# Sheets that contain oxygen: computed ionisation energy, minimum direct gap and electron affinity

The table below lists ionisation energy, minimum direct gap and electron affinity for 10 sheets that contain oxygen, all calculated with LDA in GPAW 26.7.0. The crystal structures had been relaxed beforehand with rev-vdW-DF2.

| crystal | form | ionisation energy (eV) | minimum direct gap (eV) | electron affinity (eV) |
|---|---|---|---|---|
| HfSnO3 | single layer | 5.607 | 3.7 | 2.26 |
| GeSiO3 | 2 layers | 5.673 | 3.7 | 2.54 |
| Sn2PbO3 | single layer | 5.184 | 2.6 | 2.61 |
| MgPbO2 | 4 layers | 4.569 | 2.0 | 2.64 |
| SnO | single layer | 5.667 | 2.8 | 3.18 |
| PbHClO | 2 layers | 5.956 | 2.7 | 3.24 |
| BiIO | single layer | 6.498 | 1.8 | 5.07 |
| WO2 | 2 layers | 6.527 | 1.7 | 5.33 |
| MoBr2O2 | single layer | 6.795 | 1.0 | 5.88 |
| MoO3 | 3 layers | 8.563 | 2.3 | 7.08 |

If we split the table, the 3 crystals that contain tin come to 3.0 eV on average for minimum direct gap, and the remaining ones to 2.2 eV. Sorting by electron affinity mostly sorts by minimum direct gap in reverse: crystals with a larger electron affinity generally show a smaller minimum direct gap. The trend breaks for SnO and Sn2PbO3. With 3.18 eV against 2.61 eV, the electron affinity of SnO is larger, while its minimum direct gap of 2.8 eV is larger than the 2.6 eV of Sn2PbO3.